# Maximum zone-centre phonon frequency without LO shift, elastic constant C11 and density of states near the Fermi level of crystals of space group Fm-3m that contain tin

PBEsol calculations in the unnamed code gave the maximum zone-centre phonon frequency without LO shift, elastic constant C11 and density of states near the Fermi level listed here for 7 crystals of space group Fm-3m that contain tin.

```
crystal,"max. phonon at Γ, no LO shift (cm⁻¹)",C11 (GPa),DOS within 0.2 eV of the Fermi level (states/eV per atom)
Pt7Sn,192.7,321.59,1.096
Fe3Sn,255.7,188.66,0.846
Ca6SiSnN2,395.4,103.14,0.787
InPd6Sn,214.2,215.26,0.632
Zr6AlSnC2,588.6,244.92,0.549
Ca6SnBiN2,392.6,114.10,0.462
Ba2RuSnO6,724.0,298.99,0.449
```

Crystals with a higher density of states near the Fermi level mostly have a lower maximum zone-centre phonon frequency without LO shift. Compare Fe3Sn and InPd6Sn: the density of states near the Fermi level is 0.846 states/eV per atom against 0.632 states/eV per atom, so higher for Fe3Sn, but the maximum zone-centre phonon frequency without LO shift of Fe3Sn, 255.7 cm⁻¹, is higher than the 214.2 cm⁻¹ of InPd6Sn.

Not all of these crystals need be makeable: such calculations do not show this, and some exist only on paper.